## Calculated bulk modulus, elastic constant C33, c-axis phonon-limited hole mobility at 300 K and Debye temperature of crystals that contain aluminium

For 6 crystals that contain aluminium, the table gives the bulk modulus, elastic constant C33, c-axis phonon-limited hole mobility at 300 K and Debye temperature as calculated with PBEsol. The calculations were run in Quantum ESPRESSO. For the mobility, the bands were fitted to HSE06 in VASP, and the electron–phonon couplings come from a GGA in Quantum ESPRESSO.

```
crystal   structure  bulk modulus (GPa)  C33 (GPa)  c-axis phonon-limited hole mobility at 300 K (cm²/(V s))  elastic Debye temperature (K)
GaAlN2         P3m1                 198      383.9                                                     20.66                            726
AlBPN          P3m1                 171      393.4                                                     46.95                            906
AlGa2N3       I-4m2                 194      273.0                                                     62.30                            680
AlB2N3        I-4m2                 302      606.4                                                     66.45                           1361
SrAlGeH        P3m1                  52       60.8                                                    160.57                            394
ScAlGaN3       P3m1                 233      505.5                                                    231.54                            814
```

In this table, a higher bulk modulus mostly goes along with a higher elastic constant C33. One exception is GaAlN2 compared with AlBPN: its bulk modulus is higher, 198 GPa against 171 GPa, but its elastic constant C33 of 383.9 GPa is lower than the 393.4 GPa of AlBPN.